### Formation energy and maximum atomic spin moment in a set of crystals that contain silver

The table below lists the formation energy and maximum atomic spin moment of 10 crystals that contain silver, all calculated with PBE+U in VASP 6.6.1.

```
crystal       structure  formation energy (eV/atom)  max. spin moment of an atom (μB)
MnAg2Si2O6         Fdd2                      -2.199                               4.6
V2Ag5O6           P-31m                      -1.254                               1.1
Fe5AgO8            Pmna                      -1.478                               4.2
NbNi3Ag2O8         R-3m                      -1.315                               1.7
MgV2Ag2F14         C2/m                      -2.615                               1.0
NaCr6Ag2O12         P-3                      -1.849                               2.8
TaCo3Ag2O8         C2/m                      -1.482                               3.0
Na2GdAgI6            R3                      -1.322                               6.9
HfNiAgO4           Imma                      -2.053                               1.7
La2Mn3Ag2O10     I4/mmm                      -2.128                               3.4
```

Of all the crystals in the table, V2Ag5O6 has the highest formation energy (-1.254 eV/atom) and MgV2Ag2F14 the lowest (-2.615 eV/atom). The formation energy and the maximum atomic spin moment do not seem to be connected in any clear way here.